Table of minimum direct gap and density for crystals that contain hafnium

We calculated the minimum direct gap and density of 12 crystals that contain hafnium. The method was vdW-DF. The program was SIESTA. The results are collected in the table below.

```
crystal    structure  minimum direct gap (eV)  density (g/cm³)
Zr3HfS8        P-4m2                      0.9             4.50
ZrHfTi2O8       C222                      2.1             5.10
HfWO5           I4mm                      1.5             5.28
HfS2          Pca2_1                      1.5             6.51
Zr3HfO8        P-4m2                      4.0             6.73
SrHfO3        I4/mcm                      4.1             7.27
KLaHf2O6       I-42m                      3.7             7.34
SrHf2SnO6       Amm2                      3.5             7.38
ZrHfO4            Pc                      4.1             7.82
HfO2        I4_1/amd                      4.6             8.01
HfWO5             Cc                      2.3             8.08
HfO2          Pca2_1                      4.5             9.98
```

Which crystal has the highest density? The answer is HfO2 (Pca2_1), with 9.98 g/cm³. The lowest density is found for Zr3HfS8, with 4.50 g/cm³. There is a tendency in the table. Crystals with a higher density generally show a larger minimum direct gap. It holds for most crystals, but not necessarily for all. Take HfWO5 (Cc) and SrHfO3 as a counterexample. Their density values are 8.08 g/cm³ and 7.27 g/cm³. Their minimum direct gap values are 2.3 eV and 4.1 eV. So HfWO5 (Cc) has the higher density, but its minimum direct gap is smaller. Compare HfO2 (I4_1/amd) and HfWO5 (Cc). Their density is almost the same, 8.01 g/cm³ and 8.08 g/cm³. Their minimum direct gap is clearly different, 4.6 eV and 2.3 eV.